Calculated density and volume per atom of crystals that contain boron

The table covers 6 crystals that contain boron. Its columns give the density and volume per atom, as calculated with PBE+D2 in ABINIT 10.8.3. The mean atomic mass comes from the formula alone, not from the calculations.

```
crystal  structure  mean atomic mass (u)  density (g/cm³)  volume per atom (Å³)
BN        P6_3/mmc                    12              2.4                  8.45
MgB2        P6/mmm                    15              2.7                  9.38
TiB2        P6/mmm                    23              4.6                  8.38
YB2         P6/mmm                    37              5.1                 11.92
CrB2        P6/mmm                    25              5.4                  7.48
ZrB2        P6/mmm                    38              6.2                 10.07
```

Of the crystals in the table, ZrB2 has the highest density, at 6.2 g/cm³. BN has the lowest, at 2.4 g/cm³. Crystals with a higher density mostly have a higher mean atomic mass as well.

CrB2 goes against this tendency when set beside YB2. Its density is higher (5.4 g/cm³ against 5.1 g/cm³). Its mean atomic mass is lower (25 u against 37 u). In YB2, the atoms are heavier than in CrB2. Even so, YB2 is less dense. Each of its atoms takes up 11.92 Å³, while each atom of CrB2 takes up 7.48 Å³. As density is mass per volume, the larger volume accounts for the difference.